Calculations with rSCAN in VASP provided the ionisation energy, electron affinity and band gap of the 7 films with (010) faces collected in the following table. The atomic positions and cell shapes were taken from earlier relaxations carried out with PBEsol.

```
crystal           crystal structure    film  ionisation energy (eV)  electron affinity (eV)  band gap (eV)
Li2HfO3(010)                   C2/c   8.9 Å                    5.85                    2.11           3.74
Ge4SnTe3Se2(010)                 Cm   8.2 Å                    4.83                    4.09           0.74
AgBi2S3Br(010)               P2_1/m  10.0 Å                    5.50                    4.14           1.35
Ga2AsP(010)                      Cm   5.9 Å                    5.75                    4.59           1.16
Ge5Te3S2(010)                    Cm   8.0 Å                    4.96                    4.08           0.88
CsRbCu2O4(010)                 Amm2   5.1 Å                    3.22                    1.97           1.25
Na2SO4(010)                    Fddd  12.2 Å                    6.84                    1.71           5.12
```

Of all the entries, Na2SO4(010) shows the largest band gap (5.12 eV), while Ge4SnTe3Se2(010) shows the smallest band gap (0.74 eV). The table shows a tendency for the ionisation energy to increase along with the band gap, such that crystals with a larger band gap mostly have a higher ionisation energy. A counterexample is provided by CsRbCu2O4(010) and Ge5Te3S2(010). With a band gap of 1.25 eV, CsRbCu2O4(010) exceeds the 0.88 eV of Ge5Te3S2(010) in this respect, yet its ionisation energy is lower: 3.22 eV, as opposed to 4.96 eV for Ge5Te3S2(010). A comparison of averages gives a mean band gap of 3.37 eV for the 3 crystals that contain oxygen, against 1.03 eV for all other entries.